Here the calculated band gaps are shown for 10 crystals of space group Cmcm. The values come from rSCAN calculations carried out in GPAW 26.7.0. Before these calculations, the structures had been relaxed with a different method, r2SCAN. No calculation is involved in the mean atomic mass, which is obtained from the formula.

```
crystal  band gap (eV)  mean atomic mass (u)
MnSO4            2.545                 25.17
Fe3NiB2          0.000                 41.31
TaNbO5           1.731                 50.55
TaSbO5           1.836                 54.67
ZrSi             0.000                 59.65
SiGe3            0.594                 61.49
InCl             1.379                 75.13
Ge3Pb            0.000                106.27
In               0.000                114.82
CsPbI3           2.702                144.16
```

For these crystals, the band gap does not follow the mean atomic mass in any clear way. Taken together, the 3 crystals in the table that contain oxygen have a mean band gap of 2.037 eV. For the other crystals, the mean is 0.668 eV.